### Crystals with the cubic perovskite structure: lattice parameters a

We calculated the lattice parameters a of 15 crystals with the cubic perovskite structure with PBE, using VASP 6.6.1, and list them in the table. Only the mean atomic mass is not a calculated result. It is obtained from the formula.

```
crystal	mean atomic mass (u)	a (Å)
GaPbI3	132	6.332
TiSnTe3	110	5.652
NaAsTe3	96	5.575
ScBSb3	84	5.420
ZrHfSe3	101	5.113
InWSe3	107	5.014
CaTiSe3	65	4.993
HfHCl3	57	4.922
PtPbS3	100	4.783
TmZnS3	66	4.692
ZrMoS3	57	4.633
SrZrO3	45	4.173
SrHfO3	63	4.137
BaTiH3	38	4.119
SrTiO3	37	3.967
```

Crystals with a higher mean atomic mass tend to have a larger lattice parameter a as well. One exception is InWSe3, which has a higher mean atomic mass than NaAsTe3 (107 u against 96 u) but a smaller lattice parameter a (5.014 Å against 5.575 Å). The mean lattice parameter a is 4.092 Å for the 3 crystals that contain strontium and 5.104 Å for those that do not.